## Gap between filled and empty levels and maximum atomic spin moment calculated for point defects in crystals that contain oxygen

The following table gathers 13 point defects in crystals that contain oxygen. For each of them, the gap between filled and empty levels and maximum atomic spin moment were obtained by calculation with LDA in SIESTA 5.4.2. The geometry of each crystal comes from an earlier relaxation with PBEsol, which is a different method from the one used here.

| crystal | crystal structure | defect | gap between filled and empty levels (eV) | max. spin moment of an atom (μB) |
|---|---|---|---|---|
| V2CrAuO7 | C2 | O vacancy (next to 1 Au, 1 Cr and 1 V), cell of 32 atoms | 0.48 | 2.5 |
| K2TaSbO6 | Fm-3m | middle pair of N dopants, cell of 40 atoms | 0.35 | 1.4 |
| MgZnW2O8 | P2 | W vacancy (site 2 of 2), cell of 23 atoms | 0.00 | 1.2 |
| ZrHfO4 | P-42_1m | Hf vacancy, cell of 23 atoms | 0.06 | 0.9 |
| Rb2IBrO6 | R3m | 16.7% N | 0.00 | 0.8 |
| NbGaO4 | Pmc2_1 | Ga vacancy, cell of 23 atoms | 0.66 | 0.6 |
| Mg2GeSnO6 | R3 | Ge vacancy, cell of 39 atoms | 0.00 | 0.5 |
| Al2O3 | C2/m | Al vacancy (6-fold site), cell of 29 atoms | 0.00 | 0.5 |
| MgCdSn2O6 | R3 | Au-doped, cell of 40 atoms | 0.12 | 0.5 |
| Ba3Sr3P4O16 | C2/m | Cl-doped, cell of 26 atoms | 0.72 | 0.5 |
| Zn2Al3GaO8 | R-3m | Al vacancy, cell of 27 atoms | 0.00 | 0.5 |
| SiO2 | C2 | 5% Sb | 0.59 | 0.4 |
| YSc2InO6 | R3 | In interstitial, cell of 41 atoms | 0.18 | 0.2 |

Averaged over the 3 crystals that contain magnesium, the gap between filled and empty levels comes to 0.04 eV, compared with 0.30 eV for the rest. For the crystals at hand, the maximum atomic spin moment does not follow the gap between filled and empty levels in any recognisable way.